Formation energy, Poisson's ratio, estimated Vickers hardness and transverse speed of sound of crystals that contain indium

Table 1 lists the formation energy, Poisson's ratio, estimated Vickers hardness and transverse speed of sound of 13 crystals that contain indium, calculated at the PET-OMat-S level with UPET.

```
crystal        structure  formation energy (eV/atom)  Poisson's ratio  estimated Vickers hardness (GPa)  transverse speed of sound (km/s)
InBSb2             P-4m2                        0.37           0.3223                              3.37                              1.96
In5Sb2As2P           R3m                       -0.15           0.2889                              3.20                              2.01
Al2GaIn2Sb5           Cm                       -0.12           0.2699                              3.52                              2.18
AlGaInSb3             Cc                       -0.13           0.2683                              3.59                              2.19
AlIn3SbAs3           R3m                       -0.20           0.2799                              3.64                              2.19
In4SbAsP2          P-42m                       -0.17           0.2713                              3.95                              2.28
In4As2PN              P1                       -0.06           0.2933                              4.30                              2.29
In4As2PN              Cm                       -0.05           0.2917                              4.38                              2.31
Ga3In2As5             C2                       -0.28           0.2601                              4.67                              2.44
In5AsP3N            Imm2                       -0.10           0.2807                              4.87                              2.51
AlIn5As3P3          P3m1                       -0.26           0.2724                              4.50                              2.51
Al2GaIn5Sb2P6       Fmm2                       -0.26           0.2802                              4.50                              2.59
GaIn3N4             Amm2                       -0.06           0.2845                              9.61                              3.12
```

There is a clear tendency for the Poisson's ratio to be higher in crystals whose formation energy is higher. One departure from this trend involves AlGaInSb3 and Al2GaIn5Sb2P6: although the formation energy of AlGaInSb3 is higher (-0.13 eV/atom versus -0.26 eV/atom), its Poisson's ratio, 0.2683, is lower than that of Al2GaIn5Sb2P6, 0.2802. Of all entries, InBSb2 has the highest formation energy (0.37 eV/atom) and Ga3In2As5 the lowest (-0.28 eV/atom).